For 7 films with (001) faces, net spin moment per atom and mean nearest-neighbour distance were calculated with PBE, using VASP 6.6.1. The results are collected below.

| crystal | crystal structure | film | net moment per atom (μB) | mean nearest-neighbour distance (Å) |
|---|---|---|---|---|
| FeCoNi(001) | P2/m | 6.1 Å | 1.7 | 2.4727 |
| Co(001) | fcc | 19.4 Å | 1.7 | 2.4670 |
| Fe(001) | fcc | 7.0 Å | 2.6 | 2.4610 |
| Ni(001) | fcc | 10.5 Å | 0.7 | 2.4566 |
| Co3Cu2(001) | Immm | 12.6 Å | 1.0 | 2.4512 |
| GdN(001) | rock salt | 15.0 Å | 3.5 | 2.4057 |
| VF2(001) | rutile | 4.9 Å | 1.0 | 2.0260 |

The table shows no clear relation between mean nearest-neighbour distance and net spin moment per atom. For Fe(001) the mean nearest-neighbour distance is 2.4610 Å, for Co3Cu2(001) it is 2.4512 Å, almost the same. The net spin moment per atom, by contrast, is 2.6 μB for Fe(001) and 1.0 μB for Co3Cu2(001).